Listed in this table are 11 crystals that contain germanium, together with their Poisson's ratio, volume per atom, transverse speed of sound and minimum optical phonon frequency. All values were calculated with MACE-MPA-0 using MACE 0.3.16.

| crystal | structure | Poisson's ratio | volume per atom (Å³) | transverse speed of sound (km/s) | min. optical phonon at Γ (cm⁻¹) |
|---|---|---|---|---|---|
| W2Mo2Si5Ge3 | Amm2 | 0.21 | 14.21 | 4.296 | 97 |
| VW2Si5Ge | Cm | 0.23 | 13.53 | 4.233 | 116 |
| SiGe2SnO8 | Immm | 0.27 | 9.97 | 4.449 | 103 |
| WSiGe | Fdd2 | 0.29 | 14.20 | 3.340 | 100 |
| BaGe5 | P6/mmm | 0.31 | 23.29 | 1.864 | 46 |
| Si2Ge5Sn3 | R3m | 0.32 | 25.90 | 2.282 | 35 |
| Ge4SnC | P2_1 | 0.34 | 20.31 | 2.073 | 57 |
| Ni5PtSi4Ge2 | Pm | 0.34 | 12.63 | 2.659 | 78 |
| Mn2ZnNi4Ge | C2/m | 0.34 | 12.13 | 2.628 | 105 |
| V3Ge2Sn2C3 | P3m1 | 0.40 | 16.46 | 1.909 | 31 |
| Pt4SiGe | C2/m | 0.40 | 15.81 | 1.488 | −28 |

The largest volume per atom in the table belongs to Si2Ge5Sn3 (25.90 Å³). The smallest is that of SiGe2SnO8 (9.97 Å³). Crystals with a larger volume per atom tend, on the whole, to have a lower minimum optical phonon frequency. The tendency does not hold for BaGe5 and Pt4SiGe. With a volume per atom of 23.29 Å³, BaGe5 lies above Pt4SiGe at 15.81 Å³, yet the minimum optical phonon frequency of BaGe5 is higher, with 46 cm⁻¹ against −28 cm⁻¹. Negative values in the phonon table are to be read as imaginary frequencies, and their presence shows that the structure, in this form, is not stable. The present calculations say nothing about whether each of these crystals can be made, and a number of them remain hypothetical.